Shear modulus, elastic constant C44 and elastic constant C13 of crystals that contain germanium

Here we compare shear modulus, elastic constant C44 and elastic constant C13 for 11 crystals that contain germanium. The values come from calculations with SevenNet-l3i5, run in SevenNet 0.13.0. Mean atomic mass needs no calculation. The formula alone gives it.

```
crystal     structure  mean atomic mass (u)  shear modulus (GPa)  C44 (GPa)  C13 (GPa)
GeO2         P4_12_12                 34.88                   24      40.73       8.70
K2Ge2CS          P3m1                 44.59                   25      17.59      13.24
In2AuPtGe2       R-3m                127.83                   10       8.89      55.75
LaAlGe         I4_1md                 79.51                   34      36.42      57.95
GeSiC2            R3m                 31.18                  123     104.99      77.74
HgGeO3            R32                 64.24                   24      26.52      80.73
VWSi3Ge          P4mm                 65.28                   88     112.02      95.17
SiGe5N8          R-3m                 35.95                  152     136.96     102.59
Co4NiGe10      I4/mmm                 68.05                   21      24.66     105.07
NbGeC2           P3m1                 47.39                   67      48.59     122.31
MnCoMo2Ge2       P3m1                 75.17                   36      28.19     125.43
```

Elastic constant C44 and shear modulus tend to move together. Where the elastic constant C44 is higher, the shear modulus is mostly higher. GeO2 goes against this. Its elastic constant C44 is higher than that of MnCoMo2Ge2, 40.73 GPa against 28.19 GPa. Yet its shear modulus is lower: 24 GPa against 36 GPa. Elastic constant C44 spans from 8.89 GPa for In2AuPtGe2 to 136.96 GPa for SiGe5N8. So SiGe5N8 has the highest elastic constant C44 and In2AuPtGe2 the lowest elastic constant C44. Split the table in two. The 3 crystals that contain silicon average 117.99 GPa in elastic constant C44, the others 28.95 GPa.